Here you'll find 7 films that contain manganese. For each, the maximum atomic spin moment and surface energy were calculated with PBE in CP2K.

| crystal | crystal structure | film | max. spin moment of an atom (μB) | surface energy (J/m²) |
|---|---|---|---|---|
| MnRuP2(010) | Pmc2_1 | 6.1 Å | 1.7 | 2.275 |
| MnSi(001) | P2_13 | 6.8 Å | 3.2 | 1.922 |
| MnGaNi2(100) | I4/mmm | 7.6 Å | 4.3 | 1.779 |
| MnSb(11-20) | NiAs type | 8.2 Å | 4.0 | 0.856 |
| MnZnSO(11-20) | P3m1 | 7.3 Å | 4.8 | 0.361 |
| MnCuSe2(11-20) | R-3m | 3.7 Å | 4.1 | 0.253 |
| MnCdTe2(100) | Pmn2_1 | 4.6 Å | 4.8 | 0.209 |

There is a general tendency here: the surface energy is mostly lower where the maximum atomic spin moment is larger. MnGaNi2(100) and MnSb(11-20) go against the trend. With 4.3 μB against 4.0 μB, MnGaNi2(100) has the larger maximum atomic spin moment, yet its surface energy of 1.779 J/m² is higher than the 0.856 J/m² of MnSb(11-20).